Refractive index at 193 nm, volume per atom and density of crystals that contain copper from calculation

The following table reports calculated refractive index at 193 nm, volume per atom and density for 10 crystals that contain copper, obtained with PBEsol in VASP.

```
crystal	structure	refractive index at 193 nm	volume per atom (Å³)	density (g/cm³)
Ti2Cu3	P4/nmm	1.043	13.316	7.1
Ta2Cu3	P4/nmm	1.428	13.968	13.1
Cu2SiSe3	Cc	2.107	20.328	5.3
Cu2ZnSnS4	Ama2	2.146	19.549	4.7
ZnCuAgSiSe4	I-4	2.069	22.170	5.4
VCu8	I4/mmm	1.042	11.724	8.8
Zn2Cu4SiGeSe8	Amm2	2.073	21.142	5.5
Cu4TeSe5	I4/m	1.269	18.022	7.2
CdCu2SiTe4	Ama2	1.395	27.408	5.9
Ca2Cu2AsP	P-6m2	1.829	18.655	4.6
```

The refractive index at 193 nm ranges from 1.042 for VCu8 to 2.146 for Cu2ZnSnS4. A higher density is, for most of the crystals, accompanied by a lower refractive index at 193 nm.

For Ta2Cu3 and Ti2Cu3 the trend is reversed: Ta2Cu3 has the higher density of the two (13.1 g/cm³ against 7.1 g/cm³), while its refractive index at 193 nm is higher (1.428 against 1.043). A mean refractive index at 193 nm of 2.096 is found for the 3 crystals that contain zinc, and one of 1.445 for all others.

Not every crystal treated here is necessarily one that can be made, since calculations of this kind do not show this, and some exist only on paper.